This table holds calculated longitudinal speed of sound, bulk modulus and estimated Vickers hardness for 7 crystals of space group Cm. The method is MACE-MPA-0, and the program is MACE.

| crystal | longitudinal speed of sound (km/s) | bulk modulus (GPa) | estimated Vickers hardness (GPa) |
|---|---|---|---|
| Si6Ge2SnC3 | 6.46 | 110.48 | 6.17 |
| AlGaInAs3 | 4.53 | 61.54 | 4.01 |
| In3SbAsP | 3.86 | 50.43 | 3.02 |
| Si2Ge4Sn3C | 4.38 | 61.48 | 4.13 |
| Ga4SbAsP2 | 4.74 | 63.00 | 4.90 |
| SiGe7Sn2 | 4.45 | 62.59 | 4.41 |
| AlIn3SbAsP2 | 4.48 | 60.34 | 3.84 |

Crystals with a higher longitudinal speed of sound mostly have a higher bulk modulus too. Compare AlGaInAs3 and SiGe7Sn2. The longitudinal speed of sound of AlGaInAs3 is higher, 4.53 km/s against 4.45 km/s, but its bulk modulus is lower: 61.54 GPa against 62.59 GPa.